All effective electron mass, minimum direct gap and formation energy values in the following table come from PBE calculations in VASP 6.6.1. The table covers 15 crystals of space group P4/mmm.

```
crystal      electron mass (mₑ)  minimum direct gap (eV)  formation energy (eV/atom)
ZrPbSeO2                    0.1                    1.174                      -1.869
LiLaSn2O6                   0.2                    1.980                      -2.029
Cs2SnPbCl6                  0.2                    1.457                      -1.512
Mg2ZrSnO6                   0.3                    0.853                      -2.007
Mg2ScNbO6                   0.3                    1.637                      -2.432
CsTi2InO6                   0.3                    1.263                      -2.175
Sc2HfPbO6                   0.4                    0.953                      -2.473
Ba2NaTa3O10                 0.4                    2.469                      -2.833
LiMg6GaO8                   0.4                    2.897                      -2.509
LuYGa2O6                    0.5                    3.009                      -2.376
NaMg2Ta3O10                 0.5                    2.178                      -2.501
Sr3Ti2SnO9                  0.6                    2.228                      -2.824
YScAl2O6                    0.7                    2.072                      -3.029
LaLu2YO6                    0.8                    2.065                      -3.071
Sr2Hf3PbO9                  0.8                    3.180                      -3.104
```

In most cases, the crystals whose formation energy is higher are those whose minimum direct gap is smaller. Among the exceptions I count LuYGa2O6 and LaLu2YO6. Here the crystal with the higher formation energy, LuYGa2O6 (-2.376 eV/atom against -3.071 eV/atom), has the larger minimum direct gap (3.009 eV against 2.065 eV). I also find an exception in LiLaSn2O6 and Sc2HfPbO6. With a higher formation energy than Sc2HfPbO6 (-2.029 eV/atom versus -2.473 eV/atom), LiLaSn2O6 still has a larger minimum direct gap, 1.980 eV versus 0.953 eV. With formation energy values of -2.029 eV/atom and -2.007 eV/atom, LiLaSn2O6 and Mg2ZrSnO6 are hard to tell apart by formation energy. Their minimum direct gap separates them clearly, 1.980 eV against 0.853 eV.